Crystals that contain silicon and their linear thermal expansion coefficient at 300 K, volume per atom and estimated Vickers hardness

We calculated the linear thermal expansion coefficient at 300 K, volume per atom and estimated Vickers hardness of 11 crystals that contain silicon with PBEsol, using VASP 6.6.1. The results are given in the table.

| crystal | structure | linear thermal expansion at 300 K (×10⁻⁶/K) | volume per atom (Å³) | estimated Vickers hardness (GPa) |
|---|---|---|---|---|
| Si3Sn5 | P-43m | 4.79 | 28.786 | 4.69 |
| Si3Sn | P-3m1 | 2.60 | 23.268 | 6.27 |
| Si7Sn | R3m | 2.86 | 21.616 | 7.06 |
| Si7Sn | P-4m2 | 2.92 | 21.606 | 8.08 |
| SiGe | Pmma | 4.01 | 21.277 | 8.52 |
| Si7Ge | P3m1 | 2.42 | 20.330 | 8.98 |
| Si7Ge | R3m | 2.97 | 20.356 | 9.16 |
| Si7C | Amm2 | 1.53 | 17.302 | 9.38 |
| SiGe2C | P-4m2 | 4.56 | 16.277 | 11.42 |
| Si4GeC3 | P-43m | 3.10 | 12.601 | 16.07 |
| SiGe3C4 | P-43m | 3.18 | 11.480 | 24.09 |

The linear thermal expansion coefficient at 300 K ranges from 1.53 ×10⁻⁶/K for Si7C to 4.79 ×10⁻⁶/K for Si3Sn5. The linear thermal expansion coefficient at 300 K shows no clear trend with the estimated Vickers hardness.